# Density and volume per atom of crystals of the NiAs type

The values in the following table, the density and volume per atom of 6 crystals of the NiAs type, were obtained from PBEsol calculations in VASP 6.6.1. The mean atomic mass listed here follows from the formula and is not an outcome of the calculations.

```
crystal  mean atomic mass (u)  density (g/cm³)  volume per atom (Å³)
KCl                     37.27              2.0                  30.7
NaCl                    29.22              2.2                  22.1
LiCl                    21.20              2.2                  16.2
MoS                     64.00              7.5                  14.2
MgO                     20.15              3.5                   9.5
AlN                     20.49              4.0                   8.4
```

- On the whole, the volume per atom is smaller where the density is higher, although the rule is not strict.
- One exception is MoS, which has a higher density than MgO (7.5 g/cm³ against 3.5 g/cm³) but a larger volume per atom (14.2 Å³ against 9.5 Å³).
- Although MoS has the larger volume per atom, it is the denser of the two, because its atoms are heavier on average: 64.00 u against 20.15 u for MgO. Since density is the mean atomic mass divided by the volume per atom, this heavier mass is what outweighs the extra room.
- Going down the group in the series LiCl 16.2 Å³, NaCl 22.1 Å³, KCl 30.7 Å³, the volume per atom increases steadily.